Density of states near the Fermi level and lattice parameter a of crystals of space group Pmmm that contain carbon from calculation

Calculations with PBE in GPAW supply the density of states near the Fermi level and lattice parameter a of the 7 crystals of space group Pmmm that contain carbon gathered in the following table. The mean atomic mass in the table is not a result of the calculations but follows from the formula.

| crystal | DOS within 0.2 eV of the Fermi level (states/eV per atom) | mean atomic mass (u) | a (Å) |
|---|---|---|---|
| Cd3CS | 0.056 | 76 | 3.86 |
| Cd3SeC | 0.112 | 86 | 3.88 |
| Cd3TeC | 0.235 | 95 | 3.82 |
| ZrTi2VC4 | 0.323 | 36 | 3.10 |
| Hf4P3C | 0.374 | 102 | 3.55 |
| Cu3CS | 0.735 | 47 | 2.67 |
| Cu3SeC | 0.755 | 56 | 2.79 |

The lattice parameter a ranges from 2.67 Å for Cu3CS to 3.88 Å for Cd3SeC. Broadly, the density of states near the Fermi level and the lattice parameter a move in opposite directions, with some exceptions. An exception appears with Cd3SeC and Cd3CS. Although Cd3SeC has the higher density of states near the Fermi level (0.112 states/eV per atom against 0.056 states/eV per atom), its lattice parameter a of 3.88 Å is larger than the 3.86 Å of Cd3CS.